Sheets that contain hafnium compared by minimum direct gap, electron affinity and ionisation energy

Calculations with optB86b-vdW in VASP give the minimum direct gap, electron affinity and ionisation energy shown here. The set holds 7 sheets that contain hafnium. The structures were relaxed beforehand with PBE+D3(BJ), a different method.

\begin{tabular}{lrrrr}
\hline
crystal & form & minimum direct gap (eV) & electron affinity (eV) & ionisation energy (eV) \\
\hline
ZrHfS4 & single layer & 1.1 & 5.40 & 6.49 \\
HfSe2 & single layer & 1.2 & 5.62 & 6.48 \\
Zr2HfS6 & 2 layers & 1.2 & 5.47 & 6.48 \\
ZrHf2S6 & 2 layers & 1.6 & 5.41 & 6.47 \\
HfS2 & 5 layers & 1.8 & 5.40 & 6.39 \\
Hf2TiS6 & 2 layers & 0.5 & 5.77 & 6.25 \\
HfS3 & single layer & 1.1 & 4.99 & 6.04 \\
\hline
\end{tabular}

Minimum direct gap and electron affinity do not follow each other in any clear way in this set. At the top of the range is Hf2TiS6, with the largest electron affinity: 5.77 eV. At the bottom is HfS3, with 4.99 eV.